Calculated formation energy, elastic constant C11, elastic constant C44 and Debye temperature for crystals that contain arsenic

This entry collects formation energy, elastic constant C11, elastic constant C44 and Debye temperature of 10 crystals that contain arsenic, each obtained with PBEsol in the unnamed plane-wave code.

```
crystal	formation energy (eV/atom)	C11 (GPa)	C44 (GPa)	elastic Debye temperature (K)
RbSn2AsBr2 (P-6m2)	-0.769	40.34	19.26	171.03
In5Sb4As (R3m)	-0.085	76.58	18.87	199.17
In3AgAs2Se2 (P-4m2)	-0.275	87.08	24.44	202.31
GaIn2As3 (P3m1)	-0.209	102.27	26.50	259.40
CuGeAsS (R3m)	-0.218	132.30	30.34	326.09
Al3Ga3SbAs5 (P3m1)	-0.323	122.20	34.01	329.03
MgZr2As3Cl (P4/mmm)	-0.960	142.61	27.77	350.74
AgAsN2 (I-42d)	0.522	198.33	51.68	366.62
GaBAs2 (P3m1)	0.044	166.74	49.87	421.41
Fe3As (Pm-3n)	-0.077	363.83	58.79	453.97
```

The elastic constant C11 tends to follow the elastic constant C44: a higher elastic constant C44 usually comes with a higher elastic constant C11. Al3Ga3SbAs5 and MgZr2As3Cl go against this tendency: Al3Ga3SbAs5 has the higher elastic constant C44 (34.01 GPa against 27.77 GPa), yet its elastic constant C11 is lower (122.20 GPa against 142.61 GPa). The 3 crystals that contain indium have a mean elastic constant C44 of 23.27 GPa, the others one of 38.82 GPa.